**Crystals that contain molybdenum: calculated volume per atom, density of states near the Fermi level and density**

The following table gives calculated values for the volume per atom, density of states near the Fermi level and density of 8 crystals that contain molybdenum. The calculations were carried out in GPAW 26.7.0 with PBEsol. The mean atomic mass given in the table is not a result of the calculations. It follows directly from the chemical formula.

```json
[
  {"crystal": "WMoSi2Ge2 (P4/mmm)", "volume per atom (Å³)": 14.11, "mean atomic mass (u)": 80, "DOS within 0.2 eV of the Fermi level (states/eV per atom)": 0.1, "density (g/cm³)": 9.4},
  {"crystal": "TaMo2SiC4 (P3m1)", "volume per atom (Å³)": 12.31, "mean atomic mass (u)": 56, "DOS within 0.2 eV of the Fermi level (states/eV per atom)": 0.2, "density (g/cm³)": 7.6},
  {"crystal": "VMoN2 (P6_3/mmc)", "volume per atom (Å³)": 9.09, "mean atomic mass (u)": 44, "DOS within 0.2 eV of the Fermi level (states/eV per atom)": 0.3, "density (g/cm³)": 8.0},
  {"crystal": "AlMoN2 (Pmma)", "volume per atom (Å³)": 9.33, "mean atomic mass (u)": 38, "DOS within 0.2 eV of the Fermi level (states/eV per atom)": 0.3, "density (g/cm³)": 6.7},
  {"crystal": "VMo2Si5Ge (Cm)", "volume per atom (Å³)": 13.35, "mean atomic mass (u)": 51, "DOS within 0.2 eV of the Fermi level (states/eV per atom)": 0.3, "density (g/cm³)": 6.3},
  {"crystal": "WMo2 (C2/m)", "volume per atom (Å³)": 15.44, "mean atomic mass (u)": 125, "DOS within 0.2 eV of the Fermi level (states/eV per atom)": 0.5, "density (g/cm³)": 13.5},
  {"crystal": "CrMoN2 (P4/mmm)", "volume per atom (Å³)": 9.27, "mean atomic mass (u)": 44, "DOS within 0.2 eV of the Fermi level (states/eV per atom)": 0.7, "density (g/cm³)": 7.9},
  {"crystal": "CoRu2Mo (P4/mmm)", "volume per atom (Å³)": 12.96, "mean atomic mass (u)": 89, "DOS within 0.2 eV of the Fermi level (states/eV per atom)": 0.9, "density (g/cm³)": 11.4}
]
```

The table suggests a connection between mean atomic mass and density. Crystals with a higher mean atomic mass usually show a higher density as well. The trend does not hold for TaMo2SiC4 and VMoN2. Although the mean atomic mass of TaMo2SiC4 is higher (56 u compared with 44 u), its density of 7.6 g/cm³ is lower than the 8.0 g/cm³ of VMoN2. Why is TaMo2SiC4 less dense than VMoN2 when its atoms are heavier? Its atoms take up more room (12.31 Å³ against 9.09 Å³), and since density is the mean atomic mass divided by the volume per atom, this is enough to give TaMo2SiC4 the lower density.